### Calculated values of longitudinal speed of sound, shear modulus, transverse speed of sound and Poisson's ratio across crystals of space group Cm

This table summarises the longitudinal speed of sound, shear modulus, transverse speed of sound and Poisson's ratio of 10 crystals of space group Cm. Each value comes from a PBEsol calculation run in the unnamed code.

| crystal | longitudinal speed of sound (km/s) | shear modulus (GPa) | transverse speed of sound (km/s) | Poisson's ratio |
|---|---|---|---|---|
| AlInBP3 | 6.7 | 54 | 3.8 | 0.26 |
| Ni3PtW | 5.3 | 110 | 2.7 | 0.32 |
| Al2GaSb2As | 4.7 | 33 | 2.7 | 0.26 |
| Ge3Sn3Te3SeS2 | 3.7 | 28 | 2.2 | 0.23 |
| CdCu2SiSeO3 | 4.9 | 29 | 2.2 | 0.38 |
| Ga3In3Sb5As | 3.8 | 25 | 2.1 | 0.28 |
| Mg2ZnHgTeS3 | 4.2 | 18 | 2.0 | 0.35 |
| Al2GaCd3Bi3Te3 | 3.3 | 18 | 1.7 | 0.31 |
| InCdAgSe3 | 3.5 | 14 | 1.6 | 0.38 |
| ZnCd3HgTe5 | 3.2 | 16 | 1.6 | 0.34 |

The highest longitudinal speed of sound in the table belongs to AlInBP3, at 6.7 km/s, and the lowest to ZnCd3HgTe5, at 3.2 km/s. Sorting the table by longitudinal speed of sound shows the transverse speed of sound generally increasing as well, with some exceptions. The tendency does not hold for Mg2ZnHgTeS3 and Ge3Sn3Te3SeS2. The longitudinal speed of sound is 4.2 km/s for Mg2ZnHgTeS3 and 3.7 km/s for Ge3Sn3Te3SeS2, while the transverse speed of sound is 2.0 km/s and 2.2 km/s respectively, so the transverse speed of sound of Mg2ZnHgTeS3 is lower.